**Minimum direct gap and electron affinity for a set of films with (110) faces**

I ran PBE calculations in Quantum ESPRESSO 7.5 for 15 films with (110) faces, and the table below gives the minimum direct gap and electron affinity that came out of them.

\begin{tabular}{lrrrr}
\hline
crystal & crystal structure & film & minimum direct gap (eV) & electron affinity (eV) \\
\hline
AlP(110) & zinc blende & 3.9 Å & 2.4 & 3.745 \\
Na2ClF(110) & P4/mmm & 5.3 Å & 5.1 & 1.824 \\
SiC(110) & zinc blende & 9.2 Å, H-capped & 2.0 & 3.061 \\
InN(110) & zinc blende & 12.5 Å & 0.3 & 4.831 \\
BaS(110) & rock salt & 13.7 Å & 2.0 & 1.920 \\
B7P5N2(110) & – & 11 Å, N at the surface & 0.9 & 4.592 \\
GaAs(110) & zinc blende & 18.3 Å & 0.6 & 4.253 \\
ZnSe2(110) & Pa-3 & 6.7 Å & 0.8 & 4.338 \\
LiZnN(110) & – & 10 Å, Li at the surface & 0.5 & 3.200 \\
KCl(110) & rock salt & 20.3 Å & 4.4 & 1.433 \\
PbSe(110) & rock salt & 13.1 Å & 1.0 & 3.761 \\
ZnO(110) & zinc blende & 11.5 Å & 1.1 & 4.893 \\
HgTe(110) & – & 14 Å, Te at the surface & 0.3 & 4.658 \\
MgSiN2(110) & I-42d & 4.9 Å & 2.2 & 3.059 \\
CuBr(110) & zinc blende & 12.1 Å & 1.4 & 4.039 \\
\hline
\end{tabular}

- Of all the crystals in the table, ZnO(110) has the largest electron affinity, at 4.893 eV, while KCl(110) has the smallest, at 1.433 eV.
- The electron affinity tends to move opposite to the minimum direct gap, in the sense that crystals whose minimum direct gap is larger mostly have a smaller electron affinity.
- An example that does not follow the pattern is ZnO(110), whose minimum direct gap of 1.1 eV exceeds the 0.5 eV of LiZnN(110), while the electron affinity of ZnO(110) (4.893 eV) is larger than that of LiZnN(110) (3.200 eV).